**Values of defect formation energy, maximum shift of a host atom and outward shift of the neighbours for point defects in crystals that contain selenium**

Here we look at 16 point defects in crystals that contain selenium. For each one the table gives defect formation energy, maximum shift of a host atom and outward shift of the neighbours, calculated with PBE using the unnamed code.

| crystal | crystal structure | defect | defect formation energy (eV) | max. shift of a host atom (Å) | mean outward shift of neighbours (Å) |
|---|---|---|---|---|---|
| Bi2Se2O | – | Bi vacancy (4-fold site), sheet, cell of 19 atoms | 3.32 | 2.2 | 0.228 |
| Cd6TeSe2S3 | Cm | Se vacancy (site 2 of 2), cell of 35 atoms | 2.77 | 0.9 | −0.230 |
| Cd2TeSe | P3m1 | Se vacancy, cell of 35 atoms | 2.50 | 0.8 | −0.014 |
| Ti5TlSe8 | C2/m | Ti vacancy (site 2 of 3), cell of 27 atoms | 2.24 | 0.7 | −0.045 |
| Cd3Hg2Se2S3 | R3m | Hg-on-Se antisite (next to 4 Hg), cell of 40 atoms | 1.64 | 0.6 | 0.184 |
| Sc2SeO2 | I4/mmm | Se vacancy, cell of 44 atoms | 2.97 | 0.5 | −0.094 |
| TaSe2 | – | Se vacancy, sheet, cell of 35 atoms | 1.48 | 0.5 | 0.461 |
| AgSe | zinc blende | Ag-on-Se antisite, cell of 32 atoms | 0.41 | 0.4 | 0.354 |
| GaSb3Te2Se4 | – | Te-on-Sb antisite (next to 6 Se), sheet, cell of 20 atoms | 1.16 | 0.2 | −0.025 |
| InAgSe2 | I-42d | Ag vacancy, cell of 31 atoms | 0.90 | 0.2 | −0.167 |
| MgCdSe2 | R3m | Se-on-Mg antisite, cell of 28 atoms | 3.96 | 0.2 | 0.109 |
| EuY2Se4 | I-42d | Eu vacancy, cell of 27 atoms | 4.06 | 0.1 | 0.043 |
| MgCdSeS | P3m1 | S-on-Se antisite, cell of 36 atoms | −0.19 | 0.1 | −0.089 |
| Cd2SeS | Pm | S-on-Se antisite (site 4 of 4), cell of 32 atoms | −0.06 | 0.1 | −0.084 |
| SrSe | rock salt | Sr vacancy, cell of 31 atoms | 2.51 | 0.1 | 0.091 |
| HgCdSe2 | R3m | Cd-on-Hg antisite, cell of 28 atoms | −0.83 | 0.0 | −0.021 |

The outward shift of the neighbours is largest for the Se vacancy in TaSe2 (0.461 Å) and smallest for the Se vacancy in Cd6TeSe2S3 (−0.230 Å). The outward shift of the neighbours and the defect formation energy show no clear relation in this table. The 3 crystals that contain tellurium have a mean outward shift of the neighbours of −0.090 Å. For the rest, the mean is 0.075 Å.

These defect energies are for neutral defects. The atoms that are added or removed are exchanged with the pure elements.